Change in volume per atom and distance to the site's neighbours of point defects in crystals that contain copper

The change in volume per atom and distance to the site's neighbours of 11 point defects in crystals that contain copper are shown below. They were computed with UPET at the PET-OMat-S level.

| crystal | crystal structure | defect | change in volume (%) | mean distance to neighbours (Å) |
|---|---|---|---|---|
| GaCuTe2 | I-42d | 25% Sn, +2% biaxial strain in the (001) plane | 3.13 | 2.9097 |
| AlNiCu2 | P2/m | 12.5% Au, +3.6% biaxial strain in the (010) plane | 2.25 | 2.6666 |
| Cu2AgPS4 | Pmn2_1 | Au-doped, cell of 32 atoms | 2.03 | 2.6407 |
| Cu2PbO2 | C2/c | 12.5% Zn | 1.51 | 1.9008 |
| KCuH3 | I4/mcm | Ba-doped, cell of 40 atoms | 0.70 | 2.7691 |
| Al2Cu | antifluorite | Mn-doped, cell of 24 atoms | 0.60 | 2.4819 |
| CuCSN | R3m | 25% Co | 0.50 | 1.8978 |
| TiCu4W | F-43m | 12.5% Ta | 0.44 | 2.8903 |
| Co7Cu3 | Amm2 | 7.14% Ni | −0.03 | 2.5146 |
| Al2CuPt | P4/mmm | 25% Ir | −0.71 | 2.7032 |
| Al5Cu3Ag2 | Cm | 25% Pt | −1.60 | 2.7501 |

The distance to the site's neighbours ranges from 1.8978 Å for CuCSN with 25% Co to 2.9097 Å for GaCuTe2 with 25% Sn. Knowing the distance to the site's neighbours of a crystal in this table says little about its change in volume per atom. GaCuTe2 with 25% Sn and TiCu4W with 12.5% Ta have nearly the same distance to the site's neighbours, 2.9097 Å and 2.8903 Å. Their change in volume per atom differs clearly, at 3.13 % and 0.44 %.